# Volume per atom, density and formation energy for crystals of three elements

Below are the volume per atom, density and formation energy of 15 crystals of three elements. All values were calculated at the PBEsol level with GPAW 26.7.0.

```
crystal                     volume per atom (Å³)  density (g/cm³)  formation energy (eV/atom)
Si6Ge5Sn5 (Cm)                            25.014             4.67                      0.1253
Si3GeSn (Cm)                              23.155             3.95                      0.0820
Cu5AgSn2 (Pm)                             14.641             9.40                      0.0003
InAu9Sn2 (P2)                             18.451            15.94                     -0.0886
VMoC2 (P3m1)                               9.687             7.32                     -0.1481
CsRbGa6 (Cm)                              25.186             5.25                     -0.1849
Li2Al3Ag3 (Pmmm)                          15.537             5.59                     -0.1875
Ti2CoMo (P4/mmm)                          14.021             7.42                     -0.2608
CuAgI2 (P-4m2)                            30.044             5.88                     -0.3047
BaZrPt4 (F-43m)                           18.833            14.83                     -0.5364
HfTa2C3 (P-3m1)                           11.364            14.04                     -0.8102
MgPbS2 (R-3m)                             21.472             5.72                     -0.9718
KCdI3 (cubic perovskite)                  40.230             4.39                     -1.0274
CsHgBr3 (cubic perovskite)                34.178             5.58                     -1.1705
Rb4HfSe4 (P-43m)                          36.727             4.20                     -1.1972
```

As a rule, though not without exceptions, a larger volume per atom goes together with a lower density in this table. Compare InAu9Sn2 with VMoC2. The volume per atom is 18.451 Å³ for InAu9Sn2 and 9.687 Å³ for VMoC2, so it is larger for InAu9Sn2, yet the density of InAu9Sn2, 15.94 g/cm³, is higher than the 7.32 g/cm³ of VMoC2. For InAu9Sn2, the larger volume per atom is outweighed by a higher mean atomic mass, 177.1 u as opposed to 42.7 u for VMoC2. As density is mean atomic mass over volume per atom, this accounts for InAu9Sn2 being the denser crystal. The same departure from the tendency appears for CsHgBr3 and Si3GeSn. Although CsHgBr3 has the larger volume per atom of the two (34.178 Å³ versus 23.155 Å³), its density is higher: 5.58 g/cm³ against 3.95 g/cm³. The comparison is explained by the mean atomic masses. Those of CsHgBr3 and Si3GeSn are 114.6 u and 55.1 u, respectively, so the heavier atoms of CsHgBr3 give it the higher density even though its volume per atom is larger, density being mass per atom over volume per atom. Of the crystals listed, InAu9Sn2 has the highest density, at 15.94 g/cm³, while Si3GeSn has the lowest, at 3.95 g/cm³.